### Volume per atom and maximum zone-centre phonon frequency without LO shift for a set of crystals of space group Cmmm

Below are 10 crystals of space group Cmmm with their volume per atom and maximum zone-centre phonon frequency without LO shift. The values come from calculations with LDA, run in VASP. The column for mean atomic mass follows directly from each formula.

```
crystal,volume per atom (Å³),mean atomic mass (u),"max. phonon at Γ, no LO shift (cm⁻¹)"
ZrSnO4,12.266,46,763
NbW,16.166,138,240
WMoSi4,13.197,65,452
NbSi,15.215,60,410
SiCO4,7.024,17,991
TiRe,14.492,117,282
WMo,15.255,140,254
ZrTi3O8,10.688,30,810
HfSnO4,12.047,60,781
GePbO4,11.434,57,731
```

Crystals with a higher maximum zone-centre phonon frequency without LO shift mostly have a smaller volume per atom. One exception is ZrSnO4. It has a higher maximum zone-centre phonon frequency without LO shift than GePbO4 (763 cm⁻¹ against 731 cm⁻¹), but a larger volume per atom (12.266 Å³ against 11.434 Å³). The largest value of the maximum zone-centre phonon frequency without LO shift is 991 cm⁻¹, for SiCO4. The smallest is 240 cm⁻¹, for NbW.

LDA tends to underestimate volumes slightly. This makes densities slightly too high.